**Calculated values for crystals that contain aluminium: density, mean nearest-neighbour distance and formation energy**

Collected below are the density, mean nearest-neighbour distance and formation energy of 15 crystals that contain aluminium, obtained from PBEsol calculations carried out with VASP 6.6.1. The column for mean atomic mass stands apart from the others, being derived from the formula rather than calculated. Not all of these crystals need exist outside of calculation. Results of this kind leave open whether they can be made.

```
crystal             density (g/cm³)  mean nearest-neighbour distance (Å)  mean atomic mass (u)  formation energy (eV/atom)
HfNbAlC (P-3m1)                 8.4                                 2.37                 77.60                     −0.6636
Hf3Ti3Al2Ni (Amm2)              8.4                                 2.65                 87.97                     −0.2921
MnAl2ReGe2 (P-4m2)              7.8                                 2.53                 73.40                     −0.1231
AlGaAu6Cl12 (R-3m)              6.2                                 2.43                 85.20                     −0.2054
Y6AlGaN8 (C2/m)                 6.0                                 2.31                 46.39                     −1.5043
LaAl2Cu3O6 (C2/m)               5.5                                 1.90                 39.96                     −2.0937
AlGa4BAs6 (Cm)                  5.0                                 2.32                 63.85                     −0.1903
AlIn6As2P5 (R3m)                4.8                                 2.53                 72.90                     −0.2253
GaAlN2 (F-43m)                  4.7                                 1.91                 31.18                     −1.0553
Al3In5As4P4 (Cm)                4.5                                 2.47                 67.41                     −0.2887
Mg2AlTlBr8 (Cmmm)               4.4                                 2.62                 76.60                     −1.2466
ScAlN2 (Pm)                     4.2                                 2.09                 24.99                     −1.6542
Al3Ni (Cu3Au type)              4.2                                 2.70                 34.91                     −0.2130
Al3InC3 (P-6m2)                 4.1                                 2.02                 33.11                      0.3233
Al2SiO5 (Cmcm)                  3.6                                 1.78                 20.26                     −2.9777
```

Between MnAl2ReGe2 and AlIn6As2P5, the mean atomic mass hardly differs (73.40 u compared with 72.90 u), while the density differs markedly (7.8 g/cm³ compared with 4.8 g/cm³). Crystals with a higher mean atomic mass tend to have a higher density as well. The tendency is not without exceptions. Thus Mg2AlTlBr8 has a higher mean atomic mass than Y6AlGaN8 (76.60 u against 46.39 u), yet its density is lower: 4.4 g/cm³ compared with 6.0 g/cm³. Heavier atoms would by themselves make Mg2AlTlBr8 denser than Y6AlGaN8. The volume per atom, however, is 28.896 Å³ for Mg2AlTlBr8 and only 12.923 Å³ for Y6AlGaN8, and because density is mass over volume per atom, the larger volume gives Mg2AlTlBr8 the lower density.